Results for crystals that contain manganese: net spin moments per atom

This table gives the net spin moments per atom of 6 crystals that contain manganese as calculated with PBEsol in SIESTA. Structural relaxation was not part of these runs. It had been done before, with rev-vdW-DF2. Unlike the other columns, the mean atomic mass needs no calculation. It is fixed by the chemical formula.

```
crystal            mean atomic mass (u)  net moment per atom (μB)
Lu2MnGeTe5 (P3m1)                123.95                      0.56
VMnBr2N2 (P-6m2)                  48.95                      0.90
Sc2MnGeTe5 (P3m1)                 95.05                      0.55
MnIn2GeTe5 (P3m1)                110.58                      0.49
MnGa2GeTe5 (P3m1)                100.56                      0.41
MnGeBi2Te5 (P3m1)                131.50                      0.56
```

The largest net spin moment per atom in this set belongs to VMnBr2N2 (0.90 μB) and the smallest to MnGa2GeTe5 (0.41 μB). Between the net spin moment per atom and the mean atomic mass, no consistent trend can be seen here. With a net spin moment per atom of 0.55 μB for Sc2MnGeTe5 and 0.56 μB for MnGeBi2Te5, the two crystals are almost alike in this respect, yet their mean atomic mass differs markedly, 95.05 u compared with 131.50 u.